Computed maximum shift of a host atom, gap between filled and empty levels, outward shift of the neighbours and defect formation energy of point defects in crystals that contain selenium

The data cover 11 point defects in crystals that contain selenium. For each one the table gives the maximum shift of a host atom, gap between filled and empty levels, outward shift of the neighbours and defect formation energy. We calculated them with PBEsol, using VASP.

| crystal | crystal structure | defect | max. shift of a host atom (Å) | gap between filled and empty levels (eV) | mean outward shift of neighbours (Å) | defect formation energy (eV) |
|---|---|---|---|---|---|---|
| MgCd3Te2Se2 | Pm | Mg vacancy, cell of 31 atoms | 0.5 | 0.000 | -0.343 | 3.5 |
| NbSeS | – | Se-on-Nb antisite, sheet, cell of 36 atoms | 0.3 | 0.000 | 0.137 | 3.9 |
| ZnBeSe2 | P3m1 | Zn vacancy, cell of 35 atoms | 0.2 | 0.000 | -0.179 | 2.8 |
| InAgSe2 | I-42d | In vacancy, cell of 31 atoms | 0.2 | 0.000 | -0.223 | 3.3 |
| CdPbTeSe | R3m | Pb vacancy, +3% biaxial strain in the (0001) plane, cell of 27 atoms | 0.2 | 0.000 | 0.131 | 1.7 |
| Zn2TeSe | R3m | Te-on-Se antisite, +0.5% biaxial strain in the (0001) plane, cell of 28 atoms | 0.1 | 0.663 | 0.133 | 0.4 |
| Be3CdSe3S | R3m | Se-on-S antisite, cell of 32 atoms | 0.1 | 2.531 | 0.097 | 0.4 |
| Zn2SeS | P-4m2 | S-on-Se antisite, cell of 32 atoms | 0.1 | 1.567 | -0.089 | -0.3 |
| WTeSe | – | Se-on-Te antisite, sheet, cell of 36 atoms | 0.1 | 1.317 | -0.018 | -0.8 |
| MgCdSe2 | I-42d | Mg-on-Cd antisite, cell of 32 atoms | 0.1 | 1.580 | -0.060 | -1.3 |
| Sb2Te2Se | – | Te-on-Se antisite, sheet, cell of 35 atoms | 0.1 | 0.772 | 0.035 | 0.2 |

Sorting by maximum shift of a host atom roughly reverses the order by gap between filled and empty levels. Crystals with a larger maximum shift of a host atom mostly have a smaller gap between filled and empty levels. The 3 crystals that contain sulfur have a mean gap between filled and empty levels of 1.366 eV. The others have a mean of 0.541 eV.

All defects carry no charge. Atoms are exchanged with the pure elements when computing the energies.